Here are calculated density, mean nearest-neighbour distance and net spin moment per atom for 12 crystals of space group Cmmm. The calculations were done with PBE in VASP 6.6.1.

```json
[
  {"crystal": "CdFe4PbB4", "density (g/cm³)": 8.7, "mean nearest-neighbour distance (Å)": 2.108, "net moment per atom (μB)": 0.45},
  {"crystal": "FeCoNi2", "density (g/cm³)": 8.7, "mean nearest-neighbour distance (Å)": 2.479, "net moment per atom (μB)": 1.42},
  {"crystal": "ZrCr3N4", "density (g/cm³)": 6.4, "mean nearest-neighbour distance (Å)": 2.105, "net moment per atom (μB)": 1.02},
  {"crystal": "NbV3O8", "density (g/cm³)": 4.9, "mean nearest-neighbour distance (Å)": 1.954, "net moment per atom (μB)": 0.33},
  {"crystal": "Nb3VO8", "density (g/cm³)": 5.4, "mean nearest-neighbour distance (Å)": 2.014, "net moment per atom (μB)": 0.28},
  {"crystal": "HfV2MoO8", "density (g/cm³)": 6.3, "mean nearest-neighbour distance (Å)": 1.980, "net moment per atom (μB)": 0.33},
  {"crystal": "CrIrO4", "density (g/cm³)": 8.3, "mean nearest-neighbour distance (Å)": 1.932, "net moment per atom (μB)": 0.00},
  {"crystal": "TiV3O8", "density (g/cm³)": 4.5, "mean nearest-neighbour distance (Å)": 1.923, "net moment per atom (μB)": 0.25},
  {"crystal": "MnGe3Te4", "density (g/cm³)": 6.2, "mean nearest-neighbour distance (Å)": 2.944, "net moment per atom (μB)": 0.62},
  {"crystal": "MgCoF4", "density (g/cm³)": 3.8, "mean nearest-neighbour distance (Å)": 2.021, "net moment per atom (μB)": 0.50},
  {"crystal": "TiTaO4", "density (g/cm³)": 7.1, "mean nearest-neighbour distance (Å)": 2.018, "net moment per atom (μB)": 0.12},
  {"crystal": "Fe5Pt3", "density (g/cm³)": 13.3, "mean nearest-neighbour distance (Å)": 2.641, "net moment per atom (μB)": 1.87}
]
```

Net spin moment per atom ranges from 0.00 μB for CrIrO4 up to 1.87 μB for Fe5Pt3. Where the net spin moment per atom is larger, the mean nearest-neighbour distance is usually larger too. One case against the trend: for NbV3O8 the net spin moment per atom is 0.33 μB and the mean nearest-neighbour distance is 1.954 Å, for TiTaO4 the net spin moment per atom is 0.12 μB and the mean nearest-neighbour distance is 2.018 Å. The larger net spin moment per atom here comes with the smaller mean nearest-neighbour distance. Mean net spin moment per atom: 1.25 μB for the 3 crystals that contain iron, 0.38 μB for all others.